### Calculated density of states near the Fermi level, mean nearest-neighbour distance and surface energy of films with (0001) faces

We calculate the density of states near the Fermi level, mean nearest-neighbour distance and surface energy of 11 films with (0001) faces with PBEsol in VASP, and the table below gives the results.

| crystal | crystal structure | film | DOS within 0.2 eV of the Fermi level (states/eV per atom) | mean nearest-neighbour distance (Å) | surface energy (J/m²) |
|---|---|---|---|---|---|
| ReW3(0001) | R-3m | 4.5 Å | 1.22 | 2.4943 | 3.80 |
| WMo3(0001) | R-3m | 5.4 Å | 1.19 | 2.5207 | 3.54 |
| Ru(0001) | hcp | 17.0 Å | 0.97 | 2.6001 | 3.02 |
| NbSi2(0001) | P6_422 | 8.8 Å | 0.76 | 2.5630 | 2.50 |
| Pd(0001) | P6_3/mmc | 4.5 Å | 2.35 | 2.7333 | 1.64 |
| YAl3(0001) | P6_3/mmc | 6.8 Å | 0.47 | 2.8162 | 1.30 |
| Al(0001) | P6_3/mmc | 11.8 Å | 0.48 | 2.8236 | 0.98 |
| LiZn3(0001) | P6_3/mmc | 6.4 Å | 0.38 | 2.6872 | 0.98 |
| Au(0001) | P6_3/mmc | 7.2 Å | 0.32 | 2.8661 | 0.95 |
| Li3Ag(0001) | P6_3/mmc | 4.6 Å | 0.50 | 2.6292 | 0.71 |
| Pb(0001) | hcp | 11.7 Å | 0.52 | 3.3886 | 0.33 |

The mean nearest-neighbour distance is largest for Pb(0001), at 3.3886 Å, and smallest for ReW3(0001), at 2.4943 Å. In most cases, a larger mean nearest-neighbour distance goes with a lower surface energy. The tendency does not hold for YAl3(0001) and Li3Ag(0001). Although YAl3(0001) has the larger mean nearest-neighbour distance of the two, 2.8162 Å against 2.6292 Å, its surface energy of 1.30 J/m² is higher than the 0.71 J/m² of Li3Ag(0001). We find nearly the same mean nearest-neighbour distance for Ru(0001) and Li3Ag(0001), 2.6001 Å and 2.6292 Å, while their values of surface energy, 3.02 J/m² and 0.71 J/m², differ clearly.